This table holds 12 films that contain titanium. The work function and mean nearest-neighbour distance shown for each were calculated with PBEsol in SIESTA.

| crystal | crystal structure | film | work function (eV) | mean nearest-neighbour distance (Å) |
|---|---|---|---|---|
| TiCu(100) | P4/nmm | 7.7 Å | 3.10 | 2.5365 |
| TiSi(010) | Pnma | 5.5 Å | 3.97 | 2.4421 |
| Ti2Al(11-20) | – | 9 Å, Al at the surface | 4.10 | 2.7871 |
| Hf3Ti2Nb4(100) | – | 7 Å, Nb at the surface | 4.20 | 2.7612 |
| Ti2InN3(10-10) | P-3m1 | 8.0 Å | 3.61 | 1.9403 |
| Ti3Al2Ga(001) | – | 14 Å, Al at the surface | 4.19 | 2.7504 |
| Ti2NbCu3(11-20) | – | 8 Å, Nb at the surface | 3.43 | 2.4703 |
| LiTiO2(110) | P4/mmm | 4.2 Å | 2.16 | 1.9753 |
| Hf3Ti2Ta4(100) | – | 7 Å, Ta at the surface | 4.13 | 2.8163 |
| TiZn(110) | CsCl type | 13.2 Å | 4.13 | 2.6757 |
| Ti2In3N5(110) | – | 8 Å, Ti at the surface | 3.17 | 2.1207 |
| Ti2Ta(11-20) | – | 9 Å, Ta at the surface | 3.39 | 2.7089 |

No crystal in the table has a mean nearest-neighbour distance above that of Hf3Ti2Ta4(100) (2.8163 Å) or below that of Ti2InN3(10-10) (1.9403 Å). Crystals with a larger mean nearest-neighbour distance mostly have a larger work function as well. There are exceptions, such as TiCu(100) and Ti2InN3(10-10): TiCu(100) has the larger mean nearest-neighbour distance (2.5365 Å against 1.9403 Å), yet its work function is smaller (3.10 eV against 3.61 eV). A similar mean nearest-neighbour distance does not guarantee a similar work function. For Ti2InN3(10-10) I get 1.9403 Å and 3.61 eV, for LiTiO2(110) 1.9753 Å and 2.16 eV.